Crystals that contain cadmium: calculated volume per atom, shear modulus, elastic constant C33 and elastic constant C12

We calculated the volume per atom, shear modulus, elastic constant C33 and elastic constant C12 of 17 crystals that contain cadmium with MACE-MPA-0, using MACE 0.3.16, and the results are collected in the following table.

| crystal | structure | volume per atom (Å³) | shear modulus (GPa) | C33 (GPa) | C12 (GPa) |
|---|---|---|---|---|---|
| HfCdAs2O8 | I-4m2 | 12.70 | 49.2 | 337 | 52.02 |
| CdGeN2 | P3m1 | 14.00 | 39.1 | 302 | 74.54 |
| CdAu2Ru2Ge | P-6m2 | 16.40 | 32.5 | 275 | 147.68 |
| AlGaIn2Cd2O8 | R3m | 13.00 | 40.2 | 252 | 104.46 |
| Ga2Cd3O6 | R3m | 13.79 | 20.0 | 240 | 113.72 |
| Mn2CdFe4Sn | R-3m | 13.88 | 39.5 | 238 | 84.36 |
| CaZn5CdCo5 | P3m1 | 15.13 | 39.8 | 170 | 62.96 |
| MgCd4O5 | R3m | 16.05 | 20.7 | 166 | 67.93 |
| CdCoAs | P4/nmm | 16.96 | 10.1 | 137 | 69.71 |
| Zn3CdTe2O2 | P-4m2 | 20.50 | 14.1 | 88 | 59.71 |
| Zn6CdTe5Se2 | R3m | 28.97 | 19.2 | 84 | 32.50 |
| Cd4HgS5 | R3m | 26.48 | 14.4 | 81 | 40.70 |
| ZnCd5Se4S2 | R3 | 27.71 | 15.6 | 81 | 37.85 |
| Cd2Hg2TeS3 | P3m1 | 29.25 | 13.7 | 72 | 34.24 |
| CdSnAsP | R3m | 27.94 | 15.5 | 68 | 48.14 |
| CdTe | wurtzite | 36.86 | 11.7 | 60 | 28.60 |
| Mg2ZnCdSe4 | I-42m | 26.96 | 18.1 | 58 | 39.61 |

Crystals with a larger volume per atom tend to have a lower elastic constant C33. One departure from the trend involves CdAu2Ru2Ge and Mn2CdFe4Sn: CdAu2Ru2Ge has the larger volume per atom of the two (16.40 Å³ versus 13.88 Å³) but the higher elastic constant C33 (275 GPa versus 238 GPa). A further exception is found for Zn6CdTe5Se2 and Mg2ZnCdSe4. Although Zn6CdTe5Se2 has the larger volume per atom (28.97 Å³ against 26.96 Å³), its elastic constant C33 is higher than that of Mg2ZnCdSe4 (84 GPa against 58 GPa). The largest volume per atom in the table is that of CdTe, at 36.86 Å³, whereas HfCdAs2O8, at 12.70 Å³, has the smallest. Separating the 4 crystals that contain tellurium from the others gives mean values of the volume per atom of 28.89 Å³ and 18.54 Å³, respectively.

It should be kept in mind that not all of these crystals are necessarily synthesisable. The calculations do not address this, and some of the structures are purely hypothetical.